# Calculated volume per atom and minimum direct gap of crystals that contain sulfur

In VASP, with revPBE+D3(BJ), the volume per atom and minimum direct gap were calculated for 8 crystals that contain sulfur, and the table reports the results.

```
crystal            volume per atom (Å³)  minimum direct gap (eV)
CaS (zinc blende)                  30.1                     4.00
CaS (P6_3/mmc)                     27.2                     3.32
CaS (rock salt)                    22.1                     3.18
Zn2SeS (Cm)                        20.7                     1.81
Zn2SeS (P-4m2)                     20.7                     1.80
NaAlSeS (R3m)                      24.6                     1.13
AlCuSeS (R3m)                      19.4                     0.37
Cu2ZnSnS4 (I-42m)                  19.3                     0.17
```

The largest minimum direct gap in the table belongs to CaS (zinc blende) (4.00 eV), the smallest to Cu2ZnSnS4 (0.17 eV). The minimum direct gap and the volume per atom tend to rise together: crystals with a larger minimum direct gap mostly show a larger volume per atom. An exception is Zn2SeS (Cm) against NaAlSeS: Zn2SeS (Cm) has the larger minimum direct gap of the two (1.81 eV against 1.13 eV), yet its volume per atom of 20.7 Å³ is smaller than that of NaAlSeS (24.6 Å³). It remains open from calculations of this kind whether all these crystals can be made, since some exist only on paper.